### The band gap and ionisation energy of films that contain aluminium from calculations

This table gives calculated band gap and ionisation energy for 8 films that contain aluminium. All values come from r2SCAN+D3(BJ) calculations that we run in GPAW 26.7.0. For the geometry, we rely on a prior relaxation with r2SCAN.

| crystal | crystal structure | film | band gap (eV) | ionisation energy (eV) |
|---|---|---|---|---|
| Al3As2P(11-20) | P3m1 | 4.0 Å | 2.46 | 6.1 |
| AlGaInP3(010) | Cm | 3.9 Å | 2.36 | 5.9 |
| AlP(10-10) | wurtzite | 13.4 Å | 2.09 | 5.9 |
| AlGa2As2P(010) | Imm2 | 7.9 Å | 1.41 | 5.5 |
| AlGa4As5(010) | Cm | 6.0 Å | 0.57 | 5.4 |
| AlIn2As3(100) | I-4m2 | 10.5 Å | 1.09 | 5.2 |
| AlGaPN(11-20) | P3m1 | 8.7 Å | 1.10 | 5.2 |
| AlGa2SbAs2(100) | I-4m2 | 8.2 Å | 1.05 | 5.0 |

As a rule, the table shows a higher ionisation energy for crystals whose band gap is larger. Compared with AlGa4As5(010), AlIn2As3(100) goes against the trend. It has a larger band gap, 1.09 eV instead of 0.57 eV, and still its ionisation energy of 5.2 eV is lower than the 5.4 eV of AlGa4As5(010). The mean ionisation energy is 5.7 eV for the 5 crystals that contain phosphorus, compared with 5.2 eV for the rest of the table.